Using Quantum ESPRESSO with PBEsol, the substitution energy and gap between filled and empty levels were calculated for 14 point defects in crystals that contain rubidium, and the results are gathered in the table.

| crystal | crystal structure | defect | substitution energy (eV) | gap between filled and empty levels (eV) |
|---|---|---|---|---|
| RbNaH2O2 | Pm | Ag-doped, cell of 36 atoms | 1.9 | 2.54 |
| CsRb3H4 | Pm-3m | K-doped, cell of 32 atoms | -0.1 | 2.39 |
| Rb2Te | antifluorite | Se-doped, cell of 24 atoms | -0.1 | 1.86 |
| CsRbNiF6 | F-43m | K-doped, cell of 36 atoms | 0.1 | 1.76 |
| RbYSO | Pmm2 | Te-doped, cell of 32 atoms | 1.3 | 1.07 |
| RbVF3 | cubic perovskite | Sn-doped, cell of 40 atoms | 1.7 | 1.00 |
| RbCuO | I4/mmm | Mn-doped, cell of 36 atoms | 0.2 | 0.60 |
| Rb2ICl | P4/mmm | Se-doped, cell of 32 atoms | 3.0 | 0.52 |
| CsRbCl2 | P4/mmm | S-doped, cell of 32 atoms | 3.4 | 0.30 |
| CsRbSnI6 | F-43m | Hf-doped, cell of 36 atoms | -3.1 | 0.23 |
| Rb2MgF4 | I4/mmm | Na-doped, cell of 35 atoms | 5.8 | 0.00 |
| Rb2SnCl6 | Fm-3m | Ba-doped, cell of 36 atoms | -1.6 | 0.00 |
| Rb2Ca2SbAs | P4mm | Ba-doped, +1.5% biaxial strain in the (001) plane, cell of 24 atoms | 0.4 | 0.00 |
| RbKSe3 | P1 | As-doped, cell of 30 atoms | 1.7 | 0.00 |

We find no consistent pattern linking the gap between filled and empty levels to the substitution energy in this table. Defect energies are given for neutral defects, with atoms exchanged with the pure elements.